**Band gap and formation energy of crystals of space group C2/m that contain gallium, calculated values**

I calculated the band gap and formation energy of 13 crystals of space group C2/m that contain gallium with PBEsol in Quantum ESPRESSO 7.5. The results are in the table.

| crystal | band gap (eV) | formation energy (eV/atom) |
|---|---|---|
| LiLa4GaO8 | 2.657 | -3.06 |
| Y3GaCu4O8 | 1.430 | -2.10 |
| Y3Ga2N5 | 1.200 | -1.08 |
| Sc2GaBiN4 | 1.137 | -0.75 |
| YGa3Cu4O8 | 0.876 | -1.56 |
| YGaInN3 | 0.637 | -0.55 |
| Sc5Ga2N7 | 0.592 | -1.51 |
| ZrTa2Ga9 | 0.000 | -0.34 |
| La4Ga2N5 | 0.000 | -1.03 |
| AlGaSe3 | 0.000 | -0.57 |
| LiGaCo2O4 | 0.000 | -1.14 |
| ZnGa4Ni | 0.000 | -0.17 |
| YGaInSb3 | 0.000 | -0.26 |

- ZnGa4Ni has the highest formation energy in the table (-0.17 eV/atom). The lowest formation energy belongs to LiLa4GaO8 (-3.06 eV/atom).
- The band gap and the formation energy mostly run opposite: where the band gap is larger, the formation energy tends to be lower.
- An exception is YGaInN3: its band gap is larger than that of LiGaCo2O4 (0.637 eV against 0.000 eV), yet its formation energy is higher (-0.55 eV/atom against -1.14 eV/atom).
- Sc2GaBiN4 is another exception. Its band gap is larger than that of Sc5Ga2N7 (1.137 eV against 0.592 eV), yet its formation energy is higher (-0.75 eV/atom against -1.51 eV/atom).
- Of the crystals, 4 contain oxygen. Their mean formation energy is -1.97 eV/atom, that of the others -0.70 eV/atom.

PBEsol usually gives band gaps smaller than the measured values.